The table lists the transverse speed of sound, maximum zone-centre phonon frequency without LO shift, Young's modulus and longitudinal speed of sound of 11 crystals of space group C2/m, which we calculate with MACE-MPA-0 in MACE.

```
crystal     transverse speed of sound (km/s)  max. phonon at Γ, no LO shift (cm⁻¹)  Young's modulus (GPa)  longitudinal speed of sound (km/s)
Co3Ni2Si10                             3.740                                359.62                  182.2                               7.608
ZrSiSn2O8                              4.126                                757.49                  253.8                               7.430
Zr4HfN5                                3.913                                487.70                  330.3                               7.124
TaAl6W                                 3.789                                368.54                  261.4                               6.402
CoNi4                                  3.403                                261.55                  267.1                               6.300
Fe3Ni8Ru                               3.386                                271.32                  263.1                               6.230
MnFeNi4Pt2                             2.848                                279.90                  252.3                               5.310
BaSrCuO3                               2.845                                481.09                  118.6                               5.113
KHf2BiO6                               2.373                                731.13                   94.2                               4.780
Na6CdSn2                               1.470                                172.50                   17.4                               2.906
ZnTl2SnS4                              1.475                                278.11                   34.1                               2.616
```

Crystals with a higher transverse speed of sound mostly have a higher Young's modulus as well. An exception is ZrSiSn2O8, whose transverse speed of sound of 4.126 km/s is higher than that of CoNi4 (3.403 km/s), while its Young's modulus, 253.8 GPa, is lower than that of CoNi4, 267.1 GPa. Co3Ni2Si10 and Fe3Ni8Ru likewise break the pattern. Co3Ni2Si10 shows the higher transverse speed of sound, 3.740 km/s compared with 3.386 km/s, but its Young's modulus is lower, at 182.2 GPa compared with 263.1 GPa for Fe3Ni8Ru. The table places Zr4HfN5 at the top in Young's modulus, with 330.3 GPa, and Na6CdSn2 at the bottom, with 17.4 GPa.